# Numerical experiment: mean nearest-neighbour distance and density of crystals of space group P4/mmm that contain antimony

PET-OMAD-S calculations in UPET supplied the mean nearest-neighbour distance and density of the 12 crystals of space group P4/mmm that contain antimony in the following table. The column of mean atomic mass derives from the formula alone, not from the calculations.

```
crystal,mean nearest-neighbour distance (Å),density (g/cm³),mean atomic mass (u)
GaSb,3.170,6.94,96
YScSb2,2.987,5.88,94
CuSiSb2,2.912,7.15,84
Li2PbSbN,2.391,6.66,71
Al5Sb4As,2.974,5.53,70
SrCa2SbN,2.643,4.24,61
Cs2CuSbF6,2.336,5.03,57
Mg2CdSbCl3,2.716,3.82,56
Sc6SnB2Sb,2.483,4.56,53
Sc6CdB2Sb,2.491,4.46,53
CaMg2SbN,2.407,4.08,45
K2NbSbO6,2.154,5.10,39
```

No crystal in the table exceeds CuSiSb2 in density (7.15 g/cm³), and none falls below Mg2CdSbCl3 (3.82 g/cm³). Sorting the table by mean atomic mass shows the density increasing for the most part. A departure from this is found for SrCa2SbN and K2NbSbO6. Although the mean atomic mass of SrCa2SbN is higher (61 u versus 39 u), its density is lower (4.24 g/cm³ versus 5.10 g/cm³). The volume per atom of SrCa2SbN is 23.799 Å³, while that of K2NbSbO6 is 12.658 Å³. This difference outweighs the heavier atoms of SrCa2SbN and makes it the less dense crystal.